**Crystals with the rutile structure: density, volume per atom and lattice parameter c**

This table lists the density, volume per atom and lattice parameter c of 9 crystals with the rutile structure, as calculated with r2SCAN in VASP.

| crystal | density (g/cm³) | volume per atom (Å³) | c (Å) |
|---|---|---|---|
| MnF2 | 3.95 | 13.013 | 3.2947 |
| CaF2 | 2.71 | 15.940 | 3.5728 |
| PtF2 | 9.25 | 13.954 | 3.8276 |
| TaO2 | 10.02 | 11.762 | 2.8523 |
| OsO2 | 11.44 | 10.748 | 3.2087 |
| PbBr2 | 5.26 | 38.599 | 4.5739 |
| TiO2 | 4.23 | 10.450 | 2.9609 |
| PbH2 | 7.15 | 16.188 | 3.7830 |
| TeO2 | 6.13 | 14.415 | 3.4023 |

Volume per atom and lattice parameter c tend to rise together here: a larger lattice parameter c mostly comes with a larger volume per atom. PtF2 and CaF2 go against this tendency. The lattice parameter c of PtF2 is larger (3.8276 Å against 3.5728 Å), but its volume per atom is smaller (13.954 Å³ against 15.940 Å³).

With 38.599 Å³, PbBr2 has the largest volume per atom listed, while TiO2 has the smallest at 10.450 Å³. A mean volume per atom of 11.844 Å³ is found for the 4 crystals that contain oxygen, against 19.539 Å³ for the others.